### Distance to the site's neighbours and change in volume per atom calculated for point defects in crystals that contain germanium

The distance to the site's neighbours and change in volume per atom of 18 point defects in crystals that contain germanium are listed in the table below. All values were calculated at the PBE level with GPAW 26.7.0.

| crystal | crystal structure | defect | mean distance to neighbours (Å) | change in volume (%) |
|---|---|---|---|---|
| GeO2 | P4_2/mnm | Sb-doped, −2% biaxial strain in the (001) plane, cell of 24 atoms | 2.002 | 3.56 |
| Si3Ge3N8 | C2 | 12.5% O | 1.930 | 3.32 |
| ZnCu2GeSe4 | I-42m | Hg-doped, cell of 32 atoms | 2.669 | 3.17 |
| Si5Ge3SnC3 | P3m1 | Bi-doped, cell of 36 atoms | 2.601 | 2.02 |
| Ge3N4 | P31c | O-doped, cell of 28 atoms | 1.950 | 1.94 |
| GeTe | R3m | 12.5% Sb | 3.052 | 1.34 |
| Si5GeSn2 | R3m | As-doped, cell of 32 atoms | 2.608 | 1.04 |
| Ti3Pt3Si2Ge | P-6 | Hf-doped, cell of 27 atoms | 3.022 | 1.02 |
| Ge | diamond | 1.85% As | 2.554 | 0.88 |
| Si14GeSn | P-42m | Al-doped, cell of 32 atoms | 2.464 | 0.78 |
| SiGe2 | C2/m | 25% Mn | 2.438 | 0.63 |
| SiGe | zinc blende | 3.7% Ga | 2.454 | 0.29 |
| HfTi3Si2Ge2 | Pm | 8.33% Ta | 2.745 | 0.04 |
| Si5Ge7 | Cm | 20% P | 2.403 | -0.33 |
| Si4Ge3 | Cm | 6.25% P | 2.423 | -0.39 |
| Si2Ge5Sn | P3m1 | Ga-doped, cell of 32 atoms | 2.451 | -1.62 |
| Ni2Ge | Pnma | 25% Si | 2.455 | -1.77 |
| Si7GeSn2 | Cm | 3.57% B | 2.187 | -2.33 |

For the crystals in the table, the distance to the site's neighbours gives no clear indication of the change in volume per atom. A similar distance to the site's neighbours does not imply a similar change in volume per atom, as shown by Al-doped Si14GeSn (2.464 Å, 0.78 %) and Ga-doped Si2Ge5Sn (2.451 Å, -1.62 %). The largest change in volume per atom in the table is found for Sb-doped GeO2 (3.56 %), and the smallest for Si7GeSn2 with 3.57% B (-2.33 %).